The table lists the band gap and electron affinity of 10 sheets that contain lithium. All values were calculated with HSE06@PBE in GPAW 26.7.0. The geometries come from an earlier relaxation with PBE+D3(BJ), a separate method.

```
crystal              form  band gap (eV)  electron affinity (eV)
LiAuI4       single layer           1.53                    5.13
Li2ReCl6         2 layers           2.83                    4.62
NaLiNb2Br12  single layer           2.87                    4.58
Li3AlGa2S6       3 layers           3.05                    4.32
LiBiBr4      single layer           3.34                    4.20
LiIO4            4 layers           3.75                    6.02
LiGaCl4          2 layers           4.54                    4.19
Li2TeO3      single layer           5.29                    1.19
Li4I2O           2 layers           5.53                    1.14
LiPH2O2      single layer           6.81                    0.68
```

The electron affinity ranges from 0.68 eV for LiPH2O2 to 6.02 eV for LiIO4. Crystals with a larger electron affinity mostly have a smaller band gap. LiIO4 and NaLiNb2Br12 form an exception. LiIO4 has the larger electron affinity of the two, with 6.02 eV against 4.58 eV. Its band gap, however, is larger, with 3.75 eV against 2.87 eV. The mean electron affinity is 2.26 eV for the 4 crystals that contain oxygen. It is 4.51 eV for all other crystals.